## Computed densities of states near the Fermi level of crystals that contain cobalt

This record gives calculated densities of states near the Fermi level for 11 crystals that contain cobalt. The calculations were run in VASP 6.6.1 with AM05. The structures were not relaxed in these runs. They had been relaxed earlier with r2SCAN. Unlike the other columns, the mean atomic mass came directly from the composition.

```
crystal            DOS within 0.2 eV of the Fermi level (states/eV per atom)  mean atomic mass (u)
Co2Ni2SiGe3 (Pm)                                                       0.356                 60.15
KCo2As2 (I4/mmm)                                                       0.507                 61.36
TiCoF6 (Fm-3m)                                                         0.815                 27.60
Al2CoNi (P2_1)                                                         0.764                 42.90
Co3Si (P6_3/mmc)                                                       1.143                 51.22
CsCo2As2 (I4/mmm)                                                      0.530                 80.12
BaSrCo2O6 (P-6m2)                                                      0.474                 43.88
YNbCoAu (Amm2)                                                         0.547                109.43
Co2WMo (Cmmm)                                                          0.670                 99.41
RbCo2As2 (I4/mmm)                                                      0.518                 70.64
TaNbCo2Ru2 (Imm2)                                                      1.371                 98.98
```

The upper end of the density of states near the Fermi level range was 1.371 states/eV per atom, for TaNbCo2Ru2. The lower end was 0.356 states/eV per atom, for Co2Ni2SiGe3. The mean atomic mass and the density of states near the Fermi level appeared unrelated for this set.